## Computed ionisation energy, electron affinity, mean nearest-neighbour distance and minimum direct gap across films that contain silicon

All 15 films that contain silicon in the table were run with PBE in VASP 6.6.1, and the columns give ionisation energy, electron affinity, mean nearest-neighbour distance and minimum direct gap.

| crystal | crystal structure | film | ionisation energy (eV) | electron affinity (eV) | mean nearest-neighbour distance (Å) | minimum direct gap (eV) |
|---|---|---|---|---|---|---|
| MgSiN2(110) | I-42d | 8.2 Å | 5.29 | 2.83 | 1.80 | 2.6 |
| TiSiC2(10-10) | P6_3mc | 8.3 Å | 3.26 | 2.88 | 1.87 | 0.6 |
| Sc2Si2O7(110) | C2/m | 15.4 Å | 7.15 | 3.20 | 1.72 | 4.0 |
| MgSiO3(001) | C2/c | 7.4 Å | 5.85 | 3.26 | 1.70 | 2.7 |
| MgSiAs2(010) | Pna2_1 | 12.6 Å | 5.31 | 3.96 | 2.41 | 1.5 |
| Si5Te2O8(001) | – | 9 Å, Te at the surface | 5.62 | 4.08 | 1.72 | 1.6 |
| SiO2(100) | P4_2/mnm | 6.4 Å | 8.73 | 4.17 | 1.74 | 4.6 |
| ZnSiN2(11-20) | R3m | 6.1 Å | 5.63 | 4.24 | 1.76 | 1.4 |
| CdSiAs2(110) | I-42d | 8.5 Å | 5.08 | 4.26 | 2.43 | 0.9 |
| SiSnC2(110) | I-42d | 8.4 Å | 5.02 | 4.69 | 1.93 | 0.3 |
| Si2SnC3(100) | Imm2 | 9.7 Å | 5.11 | 4.77 | 1.90 | 0.7 |
| ZnSiO3(100) | C2/m | 11.8 Å | 6.34 | 5.01 | 1.82 | 1.3 |
| Si4SO7(010) | – | 9 Å, S at the surface | 6.06 | 5.04 | 1.63 | 1.0 |
| SnSiO4(100) | P2_1 | 4.6 Å | 8.02 | 5.29 | 1.70 | 2.8 |
| SiGeO4(100) | Cmmm | 15.3 Å | 7.94 | 5.45 | 1.80 | 2.5 |

There is a tendency for mean nearest-neighbour distance and ionisation energy to move in opposite directions: where the mean nearest-neighbour distance is larger, the ionisation energy is usually lower. Compare SiO2(100) with Si4SO7(010): SiO2(100) has the larger mean nearest-neighbour distance, 1.74 Å against 1.63 Å, while its ionisation energy of 8.73 eV is higher than the 6.06 eV of Si4SO7(010).